### Crystals that contain titanium: Young's modulus, Fermi velocity and electron–phonon coupling constant

This update covers 10 crystals that contain titanium, with the Young's modulus, Fermi velocity and electron–phonon coupling constant of each calculated with PBEsol in the unnamed plane-wave code.

```json
[
  {"crystal": "TiVB2", "structure": "P4/mmm", "Young's modulus (GPa)": 307.8, "mean Fermi velocity (×10⁵ m/s)": 5.873, "electron–phonon coupling λ": 0.30},
  {"crystal": "TiGaRu2", "structure": "P4/mmm", "Young's modulus (GPa)": 261.1, "mean Fermi velocity (×10⁵ m/s)": 3.953, "electron–phonon coupling λ": 0.31},
  {"crystal": "Ti2GaMo", "structure": "P4/mmm", "Young's modulus (GPa)": 162.7, "mean Fermi velocity (×10⁵ m/s)": 3.662, "electron–phonon coupling λ": 0.41},
  {"crystal": "ScTiN2", "structure": "R-3m", "Young's modulus (GPa)": 461.1, "mean Fermi velocity (×10⁵ m/s)": 5.971, "electron–phonon coupling λ": 0.42},
  {"crystal": "TiAl", "structure": "P4/mmm", "Young's modulus (GPa)": 180.5, "mean Fermi velocity (×10⁵ m/s)": 3.697, "electron–phonon coupling λ": 0.43},
  {"crystal": "TiNbAlW", "structure": "P4mm", "Young's modulus (GPa)": 198.5, "mean Fermi velocity (×10⁵ m/s)": 2.760, "electron–phonon coupling λ": 0.49},
  {"crystal": "Ti2AlCu", "structure": "P4mm", "Young's modulus (GPa)": 162.1, "mean Fermi velocity (×10⁵ m/s)": 2.401, "electron–phonon coupling λ": 0.66},
  {"crystal": "TiTaSi2", "structure": "P4/mmm", "Young's modulus (GPa)": 133.9, "mean Fermi velocity (×10⁵ m/s)": 4.160, "electron–phonon coupling λ": 0.77},
  {"crystal": "TiAlCuIr", "structure": "F-43m", "Young's modulus (GPa)": 156.7, "mean Fermi velocity (×10⁵ m/s)": 2.754, "electron–phonon coupling λ": 0.86},
  {"crystal": "TiS", "structure": "P4/nmm", "Young's modulus (GPa)": 133.9, "mean Fermi velocity (×10⁵ m/s)": 3.492, "electron–phonon coupling λ": 1.11}
]
```

As a rough rule here, the larger the electron–phonon coupling constant, the lower the Young's modulus. ScTiN2 and TiGaRu2 go against this. The electron–phonon coupling constant of ScTiN2 is larger (0.42 versus 0.31), but its Young's modulus, 461.1 GPa, is higher than the 261.1 GPa of TiGaRu2. Ti2GaMo and TiNbAlW break the tendency too, since TiNbAlW reaches the larger electron–phonon coupling constant (0.49 against 0.41) but ends up with the higher Young's modulus (198.5 GPa against 162.7 GPa).